**Crystals that contain silver: density, volume per atom and formation energy**

The rows hold 14 crystals that contain silver. Their density, volume per atom and formation energy are calculated values, obtained with MACE-MPA-0+D3(BJ) in MACE. The mean atomic masses need no calculation. The formulas fix them.

| crystal | density (g/cm³) | volume per atom (Å³) | mean atomic mass (u) | formation energy (eV/atom) |
|---|---|---|---|---|
| Na3AgC2O6 (P-6m2) | 3.3 | 12.6 | 25 | -1.653 |
| Li2AgCl3 (Immm) | 3.5 | 18.2 | 38 | -1.525 |
| NaAg2PS4 (P-42_1m) | 3.7 | 22.2 | 50 | -0.452 |
| GaAgBr4 (Cmcm) | 4.1 | 33.7 | 83 | -0.890 |
| MgAg2GeS4 (Ama2) | 4.2 | 22.0 | 55 | -0.586 |
| NbAgS3 (R3c) | 5.0 | 19.7 | 59 | -0.563 |
| InCdAgSe3 (Cm) | 5.6 | 28.2 | 95 | -0.441 |
| Ca3Ag3As2P (P-62m) | 5.7 | 20.3 | 69 | -0.810 |
| ScAlAg2O4 (P-6m2) | 5.8 | 12.5 | 44 | -2.236 |
| NbAg3Te3Se (R3m) | 6.0 | 30.4 | 110 | -0.179 |
| ScAgO2 (I4_1/amd) | 6.2 | 12.5 | 46 | -2.248 |
| AlAgO2 (P3m1) | 6.3 | 11.0 | 42 | -2.068 |
| Ag2HgSiTe3Se (Cm) | 6.4 | 29.6 | 113 | -0.083 |
| Ag2S (P2_12_12_1) | 7.6 | 18.0 | 83 | -0.070 |

Ag2S has the highest formation energy in the table, -0.070 eV/atom. ScAgO2 has the lowest formation energy, -2.248 eV/atom. Where the formation energy is higher, the mean atomic mass is mostly higher too. Exceptions exist. Take NaAg2PS4: its formation energy, -0.452 eV/atom, is higher than that of GaAgBr4, -0.890 eV/atom. Yet its mean atomic mass, 50 u, is lower than that of GaAgBr4, 83 u. The crystals that contain oxygen, 4 of them, have a mean formation energy of -2.051 eV/atom. For those that do not, it is -0.560 eV/atom. These calculations do not show whether all of these crystals can be made. Some exist only on paper.